### Crystals of space group P2_1/m that contain nitrogen, calculated lattice parameter b, volume per atom, density and lattice parameter c

The table below lists the lattice parameter b, volume per atom, density and lattice parameter c of 13 crystals of space group P2_1/m that contain nitrogen, calculated at the SevenNet-l3i5 level with SevenNet.

```
crystal   b (Å)  volume per atom (Å³)  density (g/cm³)    c (Å)
BaTeCNCl   4.54                28.412              3.8  10.5069
BaCSNCl    4.68                24.547              3.1   9.0099
BaCNClO    4.52                20.268              3.5   8.1101
GeSn2N4    3.36                15.769              5.5   8.6847
Hf2GeN4    3.39                14.921              7.7   8.6904
Ge2SnN4    3.23                14.178              5.4   8.4515
SiGeSnN4   3.15                13.429              4.9   8.3439
Zr2N2O     3.48                13.092              5.7   8.7831
YSc2N3     3.29                12.661              4.8   8.0645
Ge2SiN4    3.05                11.970              4.5   7.9455
Si2GeN4    2.98                11.270              3.9   7.8299
TaNb3N4    4.36                11.117              9.6   6.9711
HfTi2N3    3.08                10.349              8.5   7.5345
```

Crystals whose lattice parameter c is larger mostly show a larger volume per atom as well. Compare Zr2N2O with BaCNClO: lattice parameter c 8.7831 Å against 8.1101 Å, volume per atom 13.092 Å³ against 20.268 Å³. Here the larger lattice parameter c comes with a smaller volume per atom, contrary to the tendency. Splitting the table, the 3 crystals that contain chlorine give a mean lattice parameter c of 9.2090 Å and the others 8.1299 Å.